## Point defects in crystals that contain tin, maximum shift of a host atom, density of states near the Fermi level and outward shift of the neighbours

For 13 point defects in crystals that contain tin I calculated the maximum shift of a host atom, density of states near the Fermi level and outward shift of the neighbours with PBEsol, running the calculations in the unnamed code. The table lists the results.

```
crystal,crystal structure,defect,max. shift of a host atom (Å),DOS within 0.4 eV of the Fermi level (states/eV per atom),mean outward shift of neighbours (Å)
Si2Ge3Sn,P3m1,"Ge vacancy (next to 4 Si), cell of 23 atoms",1.885,0.24,-0.59
AlCu6Sn,Pmm2,"Cu vacancy (site 2 of 4), cell of 31 atoms",0.145,0.31,-0.02
Ag4SnBi,F-43m,"Sn vacancy, cell of 23 atoms",0.489,0.35,-0.03
CuSn,NiAs type,"Sn-on-Cu antisite, cell of 32 atoms",0.218,0.37,0.18
ZnSnSbAs,R3m,"As vacancy, cell of 27 atoms",0.645,0.14,0.31
Nb4Sn3,I4/mmm,"Sn-on-Nb antisite (14-fold site), cell of 35 atoms",0.160,0.55,0.05
AuSn4,C2/c,"Au vacancy, cell of 29 atoms",0.209,0.43,-0.18
Mg3Sn,P6_3/mmc,"Sn-on-Mg antisite, cell of 24 atoms",0.142,0.40,0.03
YSn3,Cu3Au type,"Y-on-Sn antisite, cell of 32 atoms",0.225,0.54,0.02
Re3SnTe4S4,R3m,"Sn-on-Te antisite (next to 2 Re and 1 Sn), cell of 24 atoms",0.253,0.41,0.01
Cu2AuPd6Sn3,Pmmm,"Cu vacancy, cell of 23 atoms",0.113,0.39,-0.01
Ti3Sn,Cu3Au type,"Ti-on-Sn antisite, cell of 32 atoms",0.075,1.38,-0.07
Si2GeSnC2,P3m1,"Ge-on-Si antisite (next to 4 C), cell of 24 atoms",0.095,0.12,0.09
```

The outward shift of the neighbours and the density of states near the Fermi level do not follow each other in any clear way here. I find the largest outward shift of the neighbours for the As vacancy in ZnSnSbAs (0.31 Å) and the smallest outward shift of the neighbours for the Ge vacancy in Si2Ge3Sn (-0.59 Å).